**Crystals of two elements: density, effective electron mass and mean nearest-neighbour distance**

We calculate the density, effective electron mass and mean nearest-neighbour distance of 11 crystals of two elements with r2SCAN, running VASP, and collect the results in this table. The mean atomic mass does not come from the calculations. It follows directly from the formula.

| crystal | density (g/cm³) | electron mass (mₑ) | mean nearest-neighbour distance (Å) | mean atomic mass (u) |
|---|---|---|---|---|
| KN3 (R-3m) | 1.7 | 1.05 | 1.60 | 20 |
| GeO2 (Pccn) | 3.6 | 0.40 | 1.73 | 35 |
| Cu2O (Pn-3m) | 6.2 | 0.92 | 1.84 | 48 |
| Ge2O3 (P2_1/c) | 5.9 | 0.88 | 1.90 | 39 |
| PbH2 (P4_12_12) | 6.7 | 0.42 | 1.94 | 70 |
| HfO2 (P4_2/nmc) | 10.7 | 0.86 | 2.05 | 70 |
| In2O3 (P3_121) | 7.5 | 0.14 | 2.14 | 56 |
| BeSe (wurtzite) | 4.2 | 0.39 | 2.24 | 44 |
| Si7Ge3 (I-4m2) | 3.3 | 0.28 | 2.38 | 41 |
| BaTe2 (I4/mcm) | 5.5 | 0.39 | 3.07 | 131 |
| BaSe (CsCl type) | 5.7 | 0.36 | 3.45 | 108 |

At 3.45 Å, the mean nearest-neighbour distance of BaSe is the largest in the table. KN3 sits at the other end with 1.60 Å. The data show a tendency for the mean nearest-neighbour distance to fall as the effective electron mass rises, so crystals with a larger effective electron mass mostly show a smaller mean nearest-neighbour distance. BaTe2 breaks the pattern relative to In2O3. Its effective electron mass is larger (0.39 mₑ against 0.14 mₑ), while its mean nearest-neighbour distance is larger (3.07 Å against 2.14 Å). A further exception involves Ge2O3 and GeO2. Ge2O3 has the larger effective electron mass (0.88 mₑ against 0.40 mₑ), but its mean nearest-neighbour distance is larger (1.90 Å against 1.73 Å).